**A table of maximum atomic spin moment, formation energy, volume per atom and band gap on the k-point mesh for crystals of space group Pnma that contain oxygen**

Here we have calculated the maximum atomic spin moment, formation energy, volume per atom and band gap on the k-point mesh for 11 crystals of space group Pnma that contain oxygen, using PBE+U as the method and VASP as the program, and collected the results in a table. Zero stands for any gap under 0.1 eV.

| crystal | max. spin moment of an atom (μB) | formation energy (eV/atom) | volume per atom (Å³) | gap on the k-point mesh (eV) |
|---|---|---|---|---|
| LiMnAlO4 | 3.11 | −2.547 | 9.60 | 1.78 |
| NaTiCoO4 | 0.00 | −2.405 | 10.53 | 1.81 |
| CaCr2O4 | 2.95 | −2.699 | 10.74 | 2.78 |
| MnAlFeO4 | 4.58 | −2.368 | 11.22 | 1.57 |
| ScNiO3 | 1.79 | −2.237 | 11.42 | 0.22 |
| MgVAgO4 | 0.00 | −2.169 | 12.47 | 2.19 |
| ZrFeAgO4 | 4.30 | −2.273 | 12.86 | 2.28 |
| MnAsO4F | 3.21 | −1.776 | 13.06 | 0.00 |
| VCdAgO4 | 0.00 | −1.701 | 14.07 | 1.85 |
| KMnAg2O3 | 4.08 | −1.044 | 15.88 | 0.00 |
| RbFeCu2O3 | 3.65 | −1.083 | 17.32 | 0.00 |

As a rule of thumb for this table, a higher formation energy mostly comes with a larger volume per atom, even if not every pair of crystals follows it. We should not expect the rule to hold for every pair. For LiMnAlO4 and CaCr2O4, the formation energy values are −2.547 eV/atom and −2.699 eV/atom, so LiMnAlO4 has the higher one, but the volume per atom values are 9.60 Å³ and 10.74 Å³, and the volume per atom of LiMnAlO4 is smaller. Of all the crystals listed, KMnAg2O3 has the highest formation energy (−1.044 eV/atom) and CaCr2O4 the lowest (−2.699 eV/atom).

It is worth remembering that such calculations say nothing about whether each of these crystals can be produced, and a few of them exist only on paper.